### Results for crystals that contain gallium: maximum zone-centre phonon frequency without LO shift, minimum optical phonon frequency, band gap and mean nearest-neighbour distance

This table records the maximum zone-centre phonon frequency without LO shift, minimum optical phonon frequency, band gap and mean nearest-neighbour distance obtained for 16 crystals that contain gallium. All values were calculated with r2SCAN in the unnamed code.

\begin{tabular}{lrrrr}
\hline
crystal & max. phonon at Γ, no LO shift (cm⁻¹) & min. optical phonon at Γ (cm⁻¹) & band gap (eV) & mean nearest-neighbour distance (Å) \\
\hline
GaPO4 (I-4) & 1063 & 139 & 5.6 & 1.5823 \\
AlGaCu2O4 (P-3m1) & 795 & 63 & 1.7 & 1.8777 \\
Al3Ga2InN6 (Pm) & 770 & 105 & 2.3 & 1.9141 \\
Ga3BP3N (Cm) & 751 & 90 & 0.0 & 1.9930 \\
Ga6AsPN4 (P3m1) & 658 & 50 & 0.0 & 2.0318 \\
AlGaIn2AsN3 (Cm) & 652 & 57 & 0.0 & 2.0645 \\
Al2GaInP4 (P3m1) & 449 & 57 & 1.5 & 2.3897 \\
AlGa3As2P2 (R3m) & 441 & 58 & 1.6 & 2.3919 \\
AlGaSe5 (I-4) & 384 & 91 & 2.0 & 2.4578 \\
AlGaInAs3 (Imm2) & 365 & 62 & 1.0 & 2.4932 \\
Na2GaInS4 (I-4) & 356 & 90 & 2.8 & 2.4286 \\
GaCuHg2S4 (I-4) & 338 & 36 & 0.2 & 2.3628 \\
GaAlSb2 (R3m) & 320 & 50 & 0.7 & 2.6620 \\
Ga3SbAs2 (P3m1) & 259 & 48 & 0.0 & 2.4834 \\
GaFe2Pt (F-43m) & 226 & 170 & 0.0 & 2.5810 \\
GaCuTeSe (P4/mmm) & 178 & -42 & 0.0 & 2.7171 \\
\hline
\end{tabular}

The largest mean nearest-neighbour distance was found for GaCuTeSe, at 2.7171 Å. The smallest mean nearest-neighbour distance belonged to GaPO4, at 1.5823 Å. Crystals with a larger mean nearest-neighbour distance mostly had a lower maximum zone-centre phonon frequency without LO shift. AlGaSe5 and GaCuHg2S4 did not follow this tendency. AlGaSe5 had the larger mean nearest-neighbour distance of the two (2.4578 Å against 2.3628 Å), but its maximum zone-centre phonon frequency without LO shift of 384 cm⁻¹ was higher than the 338 cm⁻¹ of GaCuHg2S4. A negative value in the phonon table stood for an imaginary frequency. This was read as a sign that the structure was not stable in the given form.